Volume per atom and density of crystals that contain molybdenum

The table lists the volume per atom and density of 7 crystals that contain molybdenum, calculated with PBE in VASP. Unlike the other columns, the mean atomic mass follows directly from the formula.

\begin{tabular}{lrrrr}
\hline
crystal & structure & mean atomic mass (u) & volume per atom (Å³) & density (g/cm³) \\
\hline
WMoN2 & P-6 & 76.95 & 11.0 & 11.594 \\
CrRu6Mo & Pmm2 & 94.30 & 13.8 & 11.353 \\
RuMo & P3m1 & 98.51 & 14.9 & 11.015 \\
NbMoN2 & Pmma & 54.22 & 10.5 & 8.592 \\
NbMoCN & Pmm2 & 53.72 & 10.5 & 8.479 \\
MoSiC & I4mm & 45.35 & 12.0 & 6.261 \\
Li4Co3MoP4 & Amm2 & 35.37 & 14.0 & 4.180 \\
\hline
\end{tabular}

Here the volume per atom does not follow the mean atomic mass in any obvious way. Mean volume per atom: 10.7 Å³ for the 3 crystals that contain nitrogen, 13.7 Å³ for the others.

PBE usually gives volumes slightly larger than measured, and so densities slightly too low.